## Computed densities of states near the Fermi level for crystals of space group P-6m2 that contain gallium

For 9 crystals of space group P-6m2 that contain gallium, the densities of states near the Fermi level were calculated with r2SCAN using VASP, and the results are collected below. All calculations used structures relaxed beforehand with PBE. The mean atomic mass was obtained from the formula of each crystal, not calculated.

<table>
<tr><th>crystal</th><th>mean atomic mass (u)</th><th>DOS within 0.2 eV of the Fermi level (states/eV per atom)</th></tr>
<tr><td>NdGaGe</td><td>95.53</td><td>1.08</td></tr>
<tr><td>Ta6GaSn</td><td>159.27</td><td>1.06</td></tr>
<tr><td>Sc2GaBi3</td><td>131.10</td><td>0.62</td></tr>
<tr><td>GaIr2Bi</td><td>165.79</td><td>0.42</td></tr>
<tr><td>AlGaSbN</td><td>58.12</td><td>0.41</td></tr>
<tr><td>GaIr2Sb</td><td>143.98</td><td>0.37</td></tr>
<tr><td>LuGaGe</td><td>105.77</td><td>0.27</td></tr>
<tr><td>GaAgAu2</td><td>142.88</td><td>0.21</td></tr>
<tr><td>LiYGa4</td><td>62.46</td><td>0.08</td></tr>
</table>

Of all entries, NdGaGe has the highest density of states near the Fermi level, at 1.08 states/eV per atom, and LiYGa4 the lowest density of states near the Fermi level, at 0.08 states/eV per atom. Knowing the density of states near the Fermi level of a crystal here says little about its mean atomic mass. NdGaGe and Ta6GaSn have nearly the same density of states near the Fermi level, 1.08 states/eV per atom and 1.06 states/eV per atom, but their mean atomic mass differs clearly, 95.53 u against 159.27 u.